**Minimum direct gap, mean nearest-neighbour distance and energy above the bulk across sheets that contain antimony**

Each row is one of 6 sheets that contain antimony, with its calculated minimum direct gap, mean nearest-neighbour distance and energy above the bulk. The method was vdW-DF-cx, and the program was SIESTA 5.4.2.

```
crystal	form	minimum direct gap (eV)	mean nearest-neighbour distance (Å)	energy above the bulk (J/m²)
GeSb2Te2Se2	single layer	0.36	2.884	0.39
SnBiSbTe4	single layer	0.93	3.094	0.40
YBi2SbS6	2 layers	1.02	2.704	0.34
GeSnSb4Te8	single layer	0.84	3.027	0.41
GeSb2Te3Se	single layer	0.76	2.944	0.44
BiSbBr6	2 layers	2.48	2.856	0.21
```

Crystals with a larger mean nearest-neighbour distance tend to have a higher energy above the bulk. Exceptions exist. Take SnBiSbTe4: its mean nearest-neighbour distance, 3.094 Å, is larger than that of GeSb2Te3Se, 2.944 Å. Yet its energy above the bulk, 0.40 J/m², is lower than that of GeSb2Te3Se, 0.44 J/m². Averaged over the 3 crystals that contain germanium, the energy above the bulk is 0.41 J/m². Over all other crystals it is 0.32 J/m². GeSb2Te3Se has the highest energy above the bulk in the table, 0.44 J/m². BiSbBr6 has the lowest energy above the bulk, 0.21 J/m².